The volume per atom and formation energy given here for 13 crystals of space group Cmmm that contain tungsten were calculated, with PBE as the method and Quantum ESPRESSO as the code. The mean atomic mass is listed for reference and follows from the formula, not from any calculation. PBE usually gives volumes slightly larger than measured, and so densities that are slightly too low.

| crystal | volume per atom (Å³) | mean atomic mass (u) | formation energy (eV/atom) |
|---|---|---|---|
| NbW5 | 16.401 | 168.7 | -0.03 |
| WMo | 15.939 | 139.9 | 0.00 |
| NbW | 16.948 | 138.4 | -0.05 |
| VW | 14.795 | 117.4 | -0.07 |
| TiW | 16.154 | 115.9 | -0.01 |
| AlW | 15.435 | 105.4 | 0.02 |
| HfW3N4 | 10.605 | 98.3 | -0.26 |
| WMoSi2Ge2 | 14.521 | 80.2 | -0.19 |
| TaWSi4 | 14.171 | 79.5 | -0.37 |
| HfWO4 | 12.201 | 71.1 | -2.47 |
| NbIrW2O8 | 11.485 | 65.1 | -1.78 |
| Ru3WO8 | 10.905 | 51.3 | -1.29 |
| MnWO4 | 11.268 | 50.5 | -1.89 |

At the top of the range in volume per atom sits NbW with 16.948 Å³, and at the bottom HfW3N4 with 10.605 Å³. The volume per atom and the mean atomic mass broadly follow each other in this table: where one is larger, the other is mostly higher.

Against the tendency, the mean atomic mass of HfWO4 is lower than that of HfW3N4 (71.1 u against 98.3 u), even though HfWO4 has the larger volume per atom (12.201 Å³ against 10.605 Å³). For the 4 entries that contain oxygen, the volume per atom averages 11.465 Å³. The remaining entries average 14.997 Å³.